Minimum direct gaps of crystals that contain lanthanum

We calculated the minimum direct gaps of 11 crystals that contain lanthanum at the WC level with FLEUR MaX-R8.1. The values are listed in the table below. Structural relaxation had been carried out with PBE before the present calculations. We note that the mean atomic mass follows from the composition and was not computed.

```
crystal	structure	minimum direct gap (eV)	mean atomic mass (u)
LaAgTeSe	P2_1/c	0.611	113.3
LiLaSn2O6	Fm-3m	1.299	47.9
La2TeO2	I4/mmm	2.111	87.5
KLaZrTiO6	P2/m	2.415	41.3
LaAl2BiO6	R32	2.691	49.8
LaAlO3	cubic perovskite	3.526	42.8
Ba2LaTaO6	R-3	3.689	69.1
LaScAl2O6	P-3m1	3.788	33.4
LaAlO3	R-3c	4.007	42.8
La2LuYO6	Pm	4.176	63.8
LaLuO3	P3m1	4.254	72.4
```

The minimum direct gap ranges from 0.611 eV for LaAgTeSe to 4.254 eV for LaLuO3. Within this set, the minimum direct gap shows no systematic dependence on the mean atomic mass.